For 15 crystals of two elements, the refractive index at 589 nm with excitons and exciton binding energy were computed with HSE06+BSE using VASP, and the results are given in the table. The geometries come from an earlier relaxation with HSE06. No calculation is involved in the mean atomic mass, which is obtained from the formula of each crystal.

```
crystal     structure  mean atomic mass (u)  refractive index at 589 nm, with excitons  binding energy of the lowest direct exciton (eV)
BaBr2        fluorite                 99.05                                        2.0                                              0.63
PbF2         fluorite                 81.73                                        2.0                                              0.82
Ta2O5            Pbam                 63.13                                        2.0                                              0.76
BaO2           I4/mmm                 56.44                                        1.9                                              0.75
SnO2           P6_222                 50.24                                        1.9                                              0.98
SnO2            I-42d                 50.24                                        1.9                                              1.14
GeS2            I-42d                 45.58                                        2.6                                              0.59
ZrO2         I4_1/amd                 41.07                                        2.1                                              0.52
GeO2         P4_12_12                 34.88                                        1.8                                              1.04
GeO2            I-42d                 34.88                                        1.7                                              1.33
CaO         rock salt                 28.04                                        2.0                                              0.47
TiO2             Pnma                 26.62                                        2.5                                              0.54
SiO2           P6_222                 20.03                                        1.5                                              1.31
BN           wurtzite                 12.41                                        2.2                                              0.59
Li2O     antifluorite                  9.96                                        1.8                                              0.88
```

Across the table, the refractive index at 589 nm with excitons is usually lower where the exciton binding energy is larger. Against this tendency, the refractive index at 589 nm with excitons of GeS2 is higher than that of CaO, 2.6 as opposed to 2.0, even though GeS2 has the larger exciton binding energy of the two (0.59 eV as opposed to 0.47 eV). In the case of SnO2 (I-42d) and Li2O, too, the expected relation does not hold. The exciton binding energy of SnO2 (I-42d) is larger (1.14 eV versus 0.88 eV for Li2O), but the refractive index at 589 nm with excitons of SnO2 (I-42d) is higher (1.9 versus 1.8).